Calculated minimum optical phonon frequency, isotopically pure lattice thermal conductivity at 300 K and estimated Vickers hardness for crystals that contain antimony

The table below lists the minimum optical phonon frequency, isotopically pure lattice thermal conductivity at 300 K and estimated Vickers hardness of 6 crystals that contain antimony, calculated with PBEsol in the unnamed plane-wave code.

| crystal | structure | min. optical phonon at Γ (cm⁻¹) | lattice thermal conductivity at 300 K, single isotopes (W/(m K)) | estimated Vickers hardness (GPa) |
|---|---|---|---|---|
| B5SbAs3P | R3m | 82 | 259 | 18 |
| Al7Sb6As | R3m | 30 | 26 | 5 |
| Al2Ga2SbP3 | Amm2 | 48 | 23 | 6 |
| AlIn4Sb5 | R3m | 25 | 10 | 3 |
| In5Sb3As2 | Imm2 | 35 | 9 | 3 |
| In2SbAs | P3m1 | 32 | 9 | 3 |

On the whole, estimated Vickers hardness increases along with isotopically pure lattice thermal conductivity at 300 K: where the isotopically pure lattice thermal conductivity at 300 K is higher, the estimated Vickers hardness is usually higher too. Exceptions exist, such as Al7Sb6As compared with Al2Ga2SbP3. The isotopically pure lattice thermal conductivity at 300 K of Al7Sb6As (26 W/(m K)) is higher than that of Al2Ga2SbP3 (23 W/(m K)), but its estimated Vickers hardness (5 GPa) is lower than 6 GPa. The 3 crystals that contain indium have a mean estimated Vickers hardness of 3 GPa. For the remaining crystals it is 10 GPa.